Calculated surface energy and work function of films that contain strontium

Calculations with PBEsol in VASP give the surface energy and work function of the 16 films that contain strontium collected in the table.

| crystal | crystal structure | film | surface energy (J/m²) | work function (eV) |
|---|---|---|---|---|
| SrB6(110) | Pm-3m | 8.9 Å | 3.041 | 4.921 |
| SrRuO3(001) | Pnma | 8.3 Å | 1.261 | 4.547 |
| SrCo2As2(101) | I4/mmm | 3.7 Å | 1.133 | 4.436 |
| SrGa4(100) | I4/mmm | 6.6 Å | 0.821 | 3.979 |
| SrAl2Ga2(010) | C2/m | 6.6 Å | 0.895 | 3.930 |
| SrSi2(11-20) | CdI2 type | 4.0 Å | 0.837 | 3.847 |
| SrGa2CdPd(110) | P4/nmm | 8.8 Å | 0.968 | 3.569 |
| SrMn2As2(11-20) | P-3m1 | 7.9 Å | 0.908 | 3.406 |
| SrAg2(110) | Imma | 8.0 Å | 0.854 | 3.273 |
| SrIn3(0001) | P6_3/mmc | 7.5 Å | 0.582 | 3.098 |
| Sr3Zn4Sb4(110) | Immm | 19.7 Å | 0.376 | 3.080 |
| SrZn2Ag(110) | P4/mmm | 12.1 Å | 0.425 | 3.018 |
| BaSrSi4(100) | I-4m2 | 9.0 Å | 0.834 | 3.005 |
| SrAs(10-10) | P-62m | 14.3 Å | 0.876 | 2.650 |
| BaSr(010) | Cmmm | 6.7 Å | 0.380 | 2.503 |
| Sr2N(11-20) | R-3m | 3.8 Å | 0.459 | 1.862 |

Looking down the column for work function, we find the largest value for SrB6(110) (4.921 eV) and the smallest for Sr2N(11-20) (1.862 eV). On the whole, the work function is larger where the surface energy is higher, though the tendency is not without exceptions. Compare SrMn2As2(11-20) with SrGa4(100). The surface energy of SrMn2As2(11-20) is 0.908 J/m², that of SrGa4(100) 0.821 J/m², and yet the work function of SrMn2As2(11-20) (3.406 eV) is smaller than that of SrGa4(100) (3.979 eV).